The band gap and ionisation energy in this table belong to 7 films with (0001) faces and result from calculations with LDA in VASP 6.6.1. All calculations use geometries relaxed beforehand with PBEsol.

```json
[
  {"crystal": "Sc2O3(0001)", "crystal structure": "R-3c", "film": "9.4 Å", "band gap (eV)": 4.072, "ionisation energy (eV)": 8.399},
  {"crystal": "Al2O3(0001)", "crystal structure": "R-3c", "film": "6.5 Å", "band gap (eV)": 5.072, "ionisation energy (eV)": 7.449},
  {"crystal": "Ti3Zn2O8(0001)", "crystal structure": "R-3m", "film": "9.4 Å", "band gap (eV)": 2.401, "ionisation energy (eV)": 7.123},
  {"crystal": "LiNbO3(0001)", "crystal structure": "R-3", "film": "4.7 Å", "band gap (eV)": 4.040, "ionisation energy (eV)": 6.960},
  {"crystal": "Sn3N4(0001)", "crystal structure": "P6_3/m", "film": "3.4 Å", "band gap (eV)": 1.175, "ionisation energy (eV)": 6.378},
  {"crystal": "Al2S3(0001)", "crystal structure": "R-3c", "film": "5.4 Å", "band gap (eV)": 1.934, "ionisation energy (eV)": 6.134},
  {"crystal": "Si3N4(0001)", "crystal structure": "P6_3/m", "film": "4.4 Å", "band gap (eV)": 1.242, "ionisation energy (eV)": 6.105}
]
```

In general, a larger band gap goes with a higher ionisation energy in this table. Al2O3(0001) does not fit this tendency: its band gap is larger than that of Sc2O3(0001) (5.072 eV against 4.072 eV), yet its ionisation energy is lower, 7.449 eV against 8.399 eV. Al2O3(0001) has the largest band gap in the table, 5.072 eV, and Sn3N4(0001) has the smallest, 1.175 eV. Split the table into the 4 crystals that contain oxygen and the rest. The mean band gap is 3.896 eV in the first group and 1.450 eV in the second.